# Crystals of space group P-43m: density of states near the Fermi level, volume per atom and band gap

Listed below are 6 crystals of space group P-43m. For each, the density of states near the Fermi level, volume per atom and band gap were obtained by calculation with PBE in VASP 6.6.1.

```
crystal    DOS within 0.2 eV of the Fermi level (states/eV per atom)  volume per atom (Å³)  band gap (eV)
Ga4BiSb3                                                         0.0                  30.8            0.0
Ge5Sn3                                                           0.1                  28.4            0.0
Mg3Cu3Bi4                                                        0.4                  27.5            0.0
TaSi3Ge4                                                         0.5                  23.4            0.0
Cu4SnAs4                                                         0.5                  21.4            0.0
GaSb3N4                                                          0.4                  17.1            0.0
```

Crystals with a larger volume per atom tend to have a lower density of states near the Fermi level. A counterexample is provided by TaSi3Ge4 and GaSb3N4. The volume per atom is 23.4 Å³ for TaSi3Ge4 and 17.1 Å³ for GaSb3N4, so that of TaSi3Ge4 is larger. The density of states near the Fermi level is 0.5 states/eV per atom for TaSi3Ge4 and 0.4 states/eV per atom for GaSb3N4, so that of TaSi3Ge4 is higher. Measured volumes are usually a little smaller than those from PBE, and measured densities accordingly a little higher.